This table holds calculated work function and density of states near the Fermi level for 11 films that contain cobalt. The calculations were done in the unnamed code at the r2SCAN level. All structures come from a preceding relaxation carried out with PBEsol.

```
crystal       crystal structure                    film  work function (eV)  DOS within 0.2 eV of the Fermi level (states/eV per atom)
CoMo(101)                P4/mmm                   4.3 Å                4.89                                                      1.230
CoRh(001)                  C2/m                   3.9 Å                4.70                                                      0.961
FeCo2(001)                    –  8 Å, Fe at the surface                5.03                                                      0.824
CoNiCu(100)                I4mm                   4.9 Å                4.35                                                      0.820
Co4Pd3(100)                C2/m                  15.6 Å                4.55                                                      0.816
Co3Se3S(001)                  –  11 Å, S at the surface                5.36                                                      0.812
MnFe2Co(110)             P4/mmm                   5.9 Å                4.78                                                      0.754
CoGe(100)                  C2/m                  17.1 Å                4.51                                                      0.591
CoTe2(010)                 Pnnm                   9.3 Å                4.88                                                      0.548
AlCo(110)             CsCl type                  10.0 Å                4.93                                                      0.525
CoCuSi2(010)             Pmc2_1                  16.9 Å                3.97                                                      0.397
```

For this set of crystals, the work function and the density of states near the Fermi level appear to vary independently of each other.